Calculated values of the maximum atomic spin moment and gap between filled and empty levels are reported here for 13 point defects in crystals that contain oxygen. All calculations were carried out in VASP at the AM05 level. All calculations were performed on structures previously relaxed with HSE06.

| crystal | crystal structure | defect | max. spin moment of an atom (μB) | gap between filled and empty levels (eV) |
|---|---|---|---|---|
| MgO | rock salt | 12.5% Nb | 2.2 | 0.000 |
| SrRuTeO6 | P312 | F-doped, cell of 27 atoms | 1.2 | 0.000 |
| ZrO2 | P4_2/nmc | Re-doped, cell of 48 atoms | 0.8 | 0.000 |
| Al2O3 | R-3c | Ag-doped, cell of 70 atoms | 0.7 | 0.595 |
| Lu2Si2O7 | P4_12_12 | Si vacancy, cell of 43 atoms | 0.7 | 0.582 |
| MgWO4 | P2/c | P-doped, cell of 24 atoms | 0.6 | 0.384 |
| LiNbO3 | R3c | In-doped, cell of 40 atoms | 0.4 | 0.195 |
| ZrSiO4 | I4_1/amd | As-doped, cell of 48 atoms | 0.4 | 0.728 |
| BeO | P4_2/mnm | As-doped, cell of 32 atoms | 0.4 | 0.368 |
| Y2O3 | C2/m | Sn-doped, cell of 30 atoms | 0.4 | 0.073 |
| CaAl2O4 | P2_1/m | Sn-doped, cell of 28 atoms | 0.3 | 0.000 |
| HfO2 | Pca2_1 | 12.5% H | 0.2 | 0.000 |
| LiO | P6_3/mmc | Zn-doped, cell of 72 atoms | 0.1 | 0.000 |

No consistent trend of the maximum atomic spin moment with the gap between filled and empty levels could be identified in the table. The largest maximum atomic spin moment in the table is found for MgO with 12.5% Nb (2.2 μB), the smallest for Zn-doped LiO (0.1 μB).